The following table gives ionisation energy, net spin moment per atom and mean nearest-neighbour distance for 6 single layers. Each value is a calculated one. The method is PBE, and the program is Quantum ESPRESSO.

| crystal | ionisation energy (eV) | net moment per atom (μB) | mean nearest-neighbour distance (Å) |
|---|---|---|---|
| CuF2 | 7.383 | 0.333 | 1.9290 |
| CrBr3 | 6.307 | 0.750 | 2.5201 |
| VSe2 | 5.545 | 0.332 | 2.5044 |
| Mn2CrO6 | 7.200 | 0.889 | 1.9171 |
| NiI2 | 5.237 | 0.666 | 2.7416 |
| Cr3CoS4Br4 | 5.778 | 0.750 | 2.3765 |

CuF2 has the highest ionisation energy in the table, 7.383 eV. NiI2 has the lowest, 5.237 eV. Crystals with a larger mean nearest-neighbour distance mostly have a lower ionisation energy. An exception is CuF2. Its mean nearest-neighbour distance of 1.9290 Å is larger than the 1.9171 Å of Mn2CrO6. Its ionisation energy of 7.383 eV is higher than the 7.200 eV of Mn2CrO6.